The degree of spin polarisation near the Fermi level, elastic constant C12 and net spin moment per atom of crystals of space group Pm-3m that contain nitrogen from calculation

The table lists the degree of spin polarisation near the Fermi level, elastic constant C12 and net spin moment per atom of 6 crystals of space group Pm-3m that contain nitrogen. I calculated all values with PBE in VASP.

| crystal | degree of spin polarisation (%) | C12 (GPa) | net moment per atom (μB) |
|---|---|---|---|
| Hf3CrN4 | 14 | 110.87 | 0.42 |
| V3InN4 | 65 | 145.19 | 0.50 |
| TlCo3N | 42 | 132.21 | 0.59 |
| Co4N | 81 | 135.44 | 1.26 |
| Fe3PdN | 69 | 128.81 | 1.64 |
| Mn3PdN | 30 | 107.94 | 1.89 |

Where the degree of spin polarisation near the Fermi level is higher, the elastic constant C12 is mostly higher too. The tendency does not hold for Co4N and V3InN4. With 81 % against 65 %, Co4N has the higher degree of spin polarisation near the Fermi level, but its elastic constant C12, 135.44 GPa, is lower than that of V3InN4, 145.19 GPa. At the top of the elastic constant C12 range is V3InN4 with 145.19 GPa, and at the bottom is Mn3PdN with 107.94 GPa.